Results for crystals that contain tungsten: quasiparticle mass enhancement, Sommerfeld coefficient and maximum lasting d-shell moment

For 14 crystals that contain tungsten, the quasiparticle mass enhancement, Sommerfeld coefficient and maximum lasting d-shell moment were calculated with PBEsol+DMFT using w2dynamics 1.1.5 on the bands of Quantum ESPRESSO 7.5. The results are collected in the following table. The atomic positions and cell parameters were fixed at the result of a preceding relaxation with r2SCAN. The calculations assume a paramagnet at 600 K. The mean atomic mass listed in the table is not a result of the calculations but follows directly from the chemical formula.

| crystal | structure | mean atomic mass (u) | mass enhancement | Sommerfeld coefficient γ (mJ/(K²·mol of atoms)) | max. lasting moment of a d shell (μB) |
|---|---|---|---|---|---|
| Ta2RuW | Heusler | 161.7 | 1.0 | 0.7 | 0.045 |
| TaW5Mo2 | I4/mmm | 161.5 | 1.0 | 1.1 | 0.000 |
| TiW3 | Fm-3m | 149.8 | 1.0 | 2.0 | 0.118 |
| Ti3W5 | Im-3m | 132.9 | 1.1 | 3.6 | 0.150 |
| TiTaAlW | P4mm | 109.9 | 1.0 | 1.6 | 0.083 |
| AlWMo2 | P4_2/mmc | 100.7 | 1.1 | 1.1 | 0.000 |
| ZrW2MoN2 | Amm2 | 97.1 | 1.0 | 1.4 | 0.099 |
| TiAlWMo | P4mm | 88.7 | 1.1 | 1.5 | 0.109 |
| HfWMoN3 | Imm2 | 83.4 | 1.1 | 1.4 | 0.170 |
| VW3N5 | Cm | 74.7 | 1.3 | 1.6 | 0.524 |
| VWSi2Ge2 | Amm2 | 72.7 | 1.2 | 0.9 | 0.219 |
| CrCo10W | Cm | 68.8 | 1.8 | 7.9 | 0.569 |
| MnW3B8 | Pm | 57.7 | 1.7 | 1.6 | 1.189 |
| ZrTiWSi6 | P2 | 54.6 | 1.0 | 0.6 | 0.062 |

In general, the maximum lasting d-shell moment is larger where the quasiparticle mass enhancement is larger, with some exceptions. One departure from the trend concerns AlWMo2 and TiW3. With a quasiparticle mass enhancement of 1.1, AlWMo2 lies above TiW3 at 1.0, but its maximum lasting d-shell moment, 0.000 μB, is smaller than that of TiW3, 0.118 μB.

These results do not demonstrate that all of the crystals can be made, and some exist only as hypothetical structures.